## Calculation of substitution energy and maximum gap near the Fermi level for selenium-doped crystals

For 14 selenium-doped crystals, the substitution energy and maximum gap near the Fermi level were calculated with PBE using Quantum ESPRESSO 7.5, and the values are given below.

```
crystal     crystal structure                                                               defect  substitution energy (eV)  max. gap near the Fermi level (eV)
Al2Ga3InN6               P3m1                                           Se-doped, cell of 36 atoms                     2.615                                 0.4
CdTe              zinc blende                                           Se-doped, cell of 32 atoms                    -0.260                                 0.5
Li3N                   P6/mmm   Se-doped, +1% biaxial strain in the (0001) plane, cell of 32 atoms                    -0.399                                 0.8
LuBi2ClO4              P4/mmm                                           Se-doped, cell of 32 atoms                     2.533                                 1.0
Cu3AuSO                   R3m                                           Se-doped, cell of 24 atoms                     0.484                                 1.1
Na3BP2                 P2_1/c                                           Se-doped, cell of 24 atoms                     0.455                                 1.3
MgCdTe2                 P-4m2                                           Se-doped, cell of 32 atoms                    -0.457                                 1.3
Si2GeN4                P2_1/m                                           Se-doped, cell of 28 atoms                     4.696                                 1.4
Na4AgCl5                 Immm                                           Se-doped, cell of 30 atoms                     2.347                                 2.3
S                      P3_121                                           Se-doped, cell of 27 atoms                     0.095                                 2.3
RbI                 rock salt                                           Se-doped, cell of 32 atoms                     2.566                                 3.1
CsBr                   I4/mmm  Se-doped, −1.5% biaxial strain in the (001) plane, cell of 32 atoms                     2.968                                 3.2
CaS               zinc blende                                           Se-doped, cell of 32 atoms                     0.295                                 3.4
LiI                 NiAs type                                           Se-doped, cell of 48 atoms                     2.020                                 4.1
```

- No consistent trend of the substitution energy with the maximum gap near the Fermi level could be identified in the table.
- The smallest maximum gap near the Fermi level was calculated for Se-doped Al2Ga3InN6 and the largest for Se-doped LiI, with values of 0.4 eV and 4.1 eV respectively.
- A mean maximum gap near the Fermi level of 0.9 eV is found for the 3 crystals that contain nitrogen, compared with 2.1 eV for the rest.

The defect energies are calculated for neutral defects, with atoms exchanged with the pure elements.